Calculated data: minimum direct gaps of 7 crystals of space group P-3m1. Method: PBEsol. Program: FLEUR. Geometries were not relaxed here. They were taken from a relaxation with r2SCAN. The mean atomic mass is given for reference. It follows directly from the formula.

| crystal | mean atomic mass (u) | minimum direct gap (eV) |
|---|---|---|
| Pb3Se2S | 135.3 | 0.30 |
| La2Te2S | 113.0 | 1.46 |
| CsAu3Se2 | 147.0 | 2.15 |
| RbAgCl2 | 66.1 | 2.48 |
| CsAgCl2 | 77.9 | 2.52 |
| KAgCl2 | 54.5 | 2.58 |
| Zr2HfO6 | 50.8 | 3.63 |

There is a tendency here. Crystals with a larger minimum direct gap usually have a lower mean atomic mass. CsAu3Se2 goes against this: its minimum direct gap is larger than that of Pb3Se2S (2.15 eV against 0.30 eV), yet its mean atomic mass is higher (147.0 u against 135.3 u). The largest minimum direct gap is that of Zr2HfO6, at 3.63 eV. The smallest minimum direct gap is that of Pb3Se2S, at 0.30 eV. Down one group: KAgCl2 2.58 eV, RbAgCl2 2.48 eV, CsAgCl2 2.52 eV. The minimum direct gap does not change in one direction.